This entry gives surface energy, density of states near the Fermi level and mean nearest-neighbour distance for 7 films with (100) faces. The values come from AM05 calculations in SIESTA.

| crystal | crystal structure | film | surface energy (J/m²) | DOS within 0.2 eV of the Fermi level (states/eV per atom) | mean nearest-neighbour distance (Å) |
|---|---|---|---|---|---|
| La2Bi(100) | I4/mmm | 6.9 Å | 0.94 | 1.568 | 3.3463 |
| ZnAl4Cu(100) | I422 | 6.2 Å | 1.30 | 0.268 | 2.5114 |
| InNi2Sb(100) | Pmn2_1 | 5.7 Å | 1.36 | 0.635 | 2.5473 |
| HfPtSi2(100) | Pmn2_1 | 8.2 Å | 1.41 | 0.379 | 2.5337 |
| LaNi2Ge2(100) | I4/mmm | 6.2 Å | 1.61 | 0.729 | 2.4595 |
| Y2AlNi2(100) | Immm | 4.1 Å | 1.62 | 1.050 | 2.4912 |
| WO2(100) | rutile | 12.5 Å | 1.65 | 0.279 | 1.9371 |

The mean nearest-neighbour distance of La2Bi(100) is 3.3463 Å, the largest here. The mean nearest-neighbour distance of WO2(100) is 1.9371 Å, the smallest here. The surface energy mostly runs against the mean nearest-neighbour distance. A larger mean nearest-neighbour distance tends to mean a lower surface energy. Compare InNi2Sb(100) with ZnAl4Cu(100). InNi2Sb(100) has the larger mean nearest-neighbour distance (2.5473 Å against 2.5114 Å), but its surface energy is higher (1.36 J/m² against 1.30 J/m²). ZnAl4Cu(100) and Y2AlNi2(100) have nearly the same mean nearest-neighbour distance, 2.5114 Å and 2.4912 Å. Their surface energy differs clearly: 1.30 J/m² for ZnAl4Cu(100), 1.62 J/m² for Y2AlNi2(100).